**Calculated density, formation energy and mean nearest-neighbour distance for crystals of space group I-42d**

The table below lists the density, formation energy and mean nearest-neighbour distance of 14 crystals of space group I-42d, calculated with MACE-MPA-0 in MACE 0.3.16. No calculation is needed for the mean atomic mass, which is fixed by the formula of each crystal.

| crystal | density (g/cm³) | formation energy (eV/atom) | mean atomic mass (u) | mean nearest-neighbour distance (Å) |
|---|---|---|---|---|
| RbPH2O4 | 2.791 | -2.0056 | 23 | 1.48 |
| LiInSe2 | 4.311 | -0.8893 | 70 | 2.58 |
| B2SeC | 4.566 | 0.0996 | 28 | 1.79 |
| LiInTe2 | 4.679 | -0.6535 | 94 | 2.77 |
| LiBO2 | 2.780 | -2.5194 | 12 | 1.62 |
| MnCdTe2 | 5.027 | -0.3244 | 106 | 2.80 |
| AgBS2 | 4.689 | -0.2287 | 46 | 2.11 |
| Ge2SnN4 | 5.882 | 0.0539 | 46 | 1.90 |
| CrS2 | 2.679 | -0.3720 | 39 | 2.18 |
| TaNbGa2O8 | 5.936 | -2.4756 | 45 | 1.99 |
| CuBO2 | 5.221 | -1.4778 | 27 | 1.67 |
| CuBS2 | 4.019 | -0.3452 | 35 | 2.04 |
| AuBS2 | 6.934 | -0.0291 | 68 | 2.11 |
| AlCuS2 | 3.410 | -0.8213 | 39 | 2.29 |

On the whole, mean nearest-neighbour distance increases along with mean atomic mass: where the mean atomic mass is higher, the mean nearest-neighbour distance is usually larger too. A counterexample is given by Ge2SnN4 and CrS2. Although Ge2SnN4 has the higher mean atomic mass (46 u against 39 u), a smaller mean nearest-neighbour distance is obtained for it (1.90 Å against 2.18 Å). In terms of mean nearest-neighbour distance, MnCdTe2 comes out on top with 2.80 Å, and RbPH2O4 at the bottom with 1.48 Å.